**Effective electron mass and band gap calculated for crystals of three elements**

The table contains 14 crystals of three elements together with their effective electron mass and band gap, which were calculated with TPSS in VASP. Before these calculations, all structures had been relaxed with r2SCAN. No calculation was needed for the mean atomic mass, as it was obtained from the formula of each crystal.

| crystal | mean atomic mass (u) | electron mass (mₑ) | band gap (eV) |
|---|---|---|---|
| TaAgN2 (R-3m) | 79.2 | 0.336 | 0.85 |
| Hf3SnS8 (P2) | 75.9 | 0.601 | 0.37 |
| ZnSn3S4 (P3m1) | 68.7 | 0.870 | 0.86 |
| MnTlF3 (cubic perovskite) | 63.3 | 0.478 | 2.01 |
| Hf3Ge3N8 (P-6) | 61.8 | 0.319 | 1.70 |
| Zn5SeS4 (Imm2) | 53.4 | 0.164 | 2.01 |
| BaTiO3 (cubic perovskite) | 46.6 | 0.592 | 1.86 |
| YGaO3 (P6_3/mmc) | 41.3 | 0.349 | 2.79 |
| Al2AsP (Ima2) | 40.0 | 0.297 | 1.34 |
| CaCu2O2 (I4_1/amd) | 39.8 | 0.242 | 1.49 |
| ScGa5N6 (P3m1) | 39.8 | 0.191 | 2.01 |
| SnSiO4 (Fmmm) | 35.1 | 0.542 | 2.63 |
| Al3P2N (Pm) | 26.2 | 0.677 | 0.59 |
| AlBO3 (R-3c) | 17.2 | 0.957 | 6.07 |

No clear relation between effective electron mass and band gap could be seen in this table. The largest effective electron mass in the table was found for AlBO3, at 0.957 mₑ, while the smallest effective electron mass was that of Zn5SeS4, at 0.164 mₑ.